The following table contains calculated density, formation energy and volume per atom for 15 crystals that contain bismuth. The calculations used SevenNet-l3i5 as implemented in SevenNet.

```
crystal,density (g/cm³),formation energy (eV/atom),volume per atom (Å³)
Sr2NbBiO6 (Pmm2),5.395,-2.33,17.639
Ca2AlBiO6 (Fm-3m),5.452,-2.14,12.552
LuGa2BiO6 (P-3m1),7.922,-2.11,12.982
NbBiO4 (Cmmm),6.941,-1.93,14.588
AlBiO4 (P3_221),5.076,-1.47,16.355
SrBi2O6 (P-31m),6.633,-1.37,16.732
Bi2SeO2 (I4/mmm),9.202,-0.98,19.090
YPdBi (half-Heusler),8.772,-0.95,25.513
SrCrPbBiSe6 (F-43m),5.971,-0.42,28.632
K2Pb3Bi (R-3m),6.818,-0.25,36.890
Al2GaCd3Bi3Te3 (Cm),5.819,-0.20,34.973
AuSn2Bi2 (C222),10.016,-0.03,28.261
InBi (zinc blende),6.666,0.02,40.328
Cd2Ge2Bi2AsP (P1),6.195,0.05,29.953
AuBi2 (P6/mmm),11.943,0.19,28.499
```

The volume per atom ranges from 12.552 Å³ for Ca2AlBiO6 to 40.328 Å³ for InBi. Crystals with a larger volume per atom generally have a higher formation energy as well. Contrary to this tendency, the formation energy of K2Pb3Bi (-0.25 eV/atom) is lower than that of AuBi2 (0.19 eV/atom), even though the volume per atom of K2Pb3Bi (36.890 Å³) is larger than that of AuBi2 (28.499 Å³). Among the crystals, the 7 that contain oxygen average 15.705 Å³ in volume per atom, against 31.631 Å³ for the remainder.